Below are 8 crystals of three elements. Their density and volume per atom come from calculations with RPBE+D4, run in VASP. The mean atomic mass follows from the formula alone. No calculation of the crystal is needed for it.

<table>
<tr><th>crystal</th><th>structure</th><th>mean atomic mass (u)</th><th>density (g/cm³)</th><th>volume per atom (Å³)</th></tr>
<tr><td>KFeF3</td><td>cubic perovskite</td><td>30.39</td><td>3.41</td><td>14.79</td></tr>
<tr><td>BaTiO3</td><td>P4mm</td><td>46.64</td><td>5.80</td><td>13.36</td></tr>
<tr><td>BaZrO3</td><td>cubic perovskite</td><td>55.31</td><td>6.08</td><td>15.11</td></tr>
<tr><td>ZrBrN</td><td>Pmmn</td><td>61.71</td><td>4.75</td><td>21.56</td></tr>
<tr><td>SrAuSi3</td><td>I4mm</td><td>73.77</td><td>6.48</td><td>18.91</td></tr>
<tr><td>Sr3SnO</td><td>Pm-3m</td><td>79.51</td><td>4.75</td><td>27.78</td></tr>
<tr><td>CsPbCl3</td><td>cubic perovskite</td><td>89.29</td><td>3.93</td><td>37.75</td></tr>
<tr><td>CsSnI3</td><td>cubic perovskite</td><td>126.46</td><td>4.34</td><td>48.35</td></tr>
</table>

Of all the crystals here, CsSnI3 has the largest volume per atom, with 48.35 Å³. The smallest volume per atom is found for BaTiO3, with 13.36 Å³. The volume per atom and the mean atomic mass tend to move together. A crystal with a larger volume per atom usually has a higher mean atomic mass as well. KFeF3 and BaTiO3 go against this tendency. KFeF3 has the larger volume per atom of the two (14.79 Å³ and 13.36 Å³), but its mean atomic mass of 30.39 u is lower than that of BaTiO3, which is 46.64 u.